**Density of states near the Fermi level and Fermi velocity in a set of crystals with the Heusler structure**

Listed here are 6 crystals with the Heusler structure with their density of states near the Fermi level and Fermi velocity, calculated at the LAK level using VASP 6.6.1. The structures used here had previously been relaxed with r2SCAN.

\begin{tabular}{lrr}
\hline
crystal & DOS within 0.2 eV of the Fermi level (states/eV per atom) & mean Fermi velocity (×10⁵ m/s) \\
\hline
NiCu2Sn & 0.40 & 8.0 \\
Ac2ZnPb & 0.78 & 4.5 \\
TiInNi2 & 0.82 & 3.1 \\
Cu2AuSn & 0.24 & 12.1 \\
Ac2ZnGe & 0.70 & 4.5 \\
Ac2ZnSn & 0.71 & 4.4 \\
\hline
\end{tabular}

Where one crystal has a higher Fermi velocity than another, its density of states near the Fermi level is in most cases lower. Ac2ZnPb does not fit this tendency: its Fermi velocity is higher than that of Ac2ZnSn (4.5 ×10⁵ m/s against 4.4 ×10⁵ m/s), yet its density of states near the Fermi level is higher (0.78 states/eV per atom against 0.71 states/eV per atom).

At 0.82 states/eV per atom, the density of states near the Fermi level of TiInNi2 is the highest in the set. The lowest density of states near the Fermi level belongs to Cu2AuSn, with 0.24 states/eV per atom. For Ac2ZnGe 0.70 states/eV per atom, Ac2ZnSn 0.71 states/eV per atom, Ac2ZnPb 0.78 states/eV per atom, which varies only one element down a group of the periodic table, the density of states near the Fermi level rises from each member to the next.